# Films with (001) faces that contain platinum and their surface energy, mean nearest-neighbour distance and density of states near the Fermi level

This table covers 7 films with (001) faces that contain platinum. For each crystal it gives the surface energy, mean nearest-neighbour distance and density of states near the Fermi level. The values come from calculations with PBEsol in VASP 6.6.1.

```
crystal	crystal structure	film	surface energy (J/m²)	mean nearest-neighbour distance (Å)	DOS within 0.2 eV of the Fermi level (states/eV per atom)
Al2CuPt(001)	P2_1	14.5 Å	1.38	2.51	0.29
CoPt(001)	C2/m	13.3 Å	2.36	2.54	1.18
ZrPt(001)	Cmcm	10.7 Å	2.13	2.70	0.78
Cu2Pt(001)	I4/mmm	9.8 Å	1.87	2.54	0.41
Ni2Pt(001)	P2/m	18.8 Å	1.79	2.51	1.64
Cu5Pt(001)	P2/m	6.2 Å	1.77	2.53	0.42
Au8Pt(001)	I4/mmm	4.1 Å	1.35	2.78	0.33
```

Crystals with a higher density of states near the Fermi level mostly have a higher surface energy as well. The tendency does not hold for Ni2Pt(001) and ZrPt(001). The density of states near the Fermi level of Ni2Pt(001) is 1.64 states/eV per atom, that of ZrPt(001) is 0.78 states/eV per atom. The surface energy of Ni2Pt(001) is 1.79 J/m², that of ZrPt(001) is 2.13 J/m², so it is lower for Ni2Pt(001). The highest surface energy in the table belongs to CoPt(001), at 2.36 J/m². The lowest belongs to Au8Pt(001), at 1.35 J/m².